This table gives the effective hole mass and formation energy of 14 crystals of four elements. Every value was computed with r2SCAN using VASP.

| crystal | structure | hole mass (mₑ) | formation energy (eV/atom) |
|---|---|---|---|
| ZrHfTi2O8 | Cm | 1.81 | −3.56 |
| Sc2TaVO8 | I-4 | 2.24 | −3.30 |
| KHf2AlO6 | Amm2 | 1.89 | −3.15 |
| La2Lu2N3F3 | Pm | 1.14 | −2.77 |
| Zr2TiPb3O9 | Amm2 | 0.58 | −2.69 |
| Hf2AlPt2Sb | I-42d | 0.52 | −1.14 |
| Mg2Cd4Se3S3 | P3m1 | 0.49 | −1.03 |
| Ca2Mg4Bi3P | P3m1 | 0.20 | −0.77 |
| Zn2CdHgS4 | Cm | 0.39 | −0.70 |
| AlB4P4N | R3m | 0.40 | −0.65 |
| MgSnTeSe | Ima2 | 0.27 | −0.64 |
| Al10GaInAs12 | Amm2 | 0.27 | −0.59 |
| AlGaSbP | Cm | 0.25 | −0.36 |
| B3AsPN | P3m1 | 0.27 | −0.12 |

Sc2TaVO8 has the largest effective hole mass in the table, at 2.24 mₑ, and Ca2Mg4Bi3P the smallest, at 0.20 mₑ. Crystals with a higher formation energy mostly have a smaller effective hole mass, though there are exceptions. MgSnTeSe and Ca2Mg4Bi3P run against this tendency: MgSnTeSe has the higher formation energy of the two (−0.64 eV/atom against −0.77 eV/atom), yet its effective hole mass is larger (0.27 mₑ against 0.20 mₑ). Averaged over the 4 crystals that contain oxygen, the effective hole mass is 1.63 mₑ. For the rest, it is 0.42 mₑ.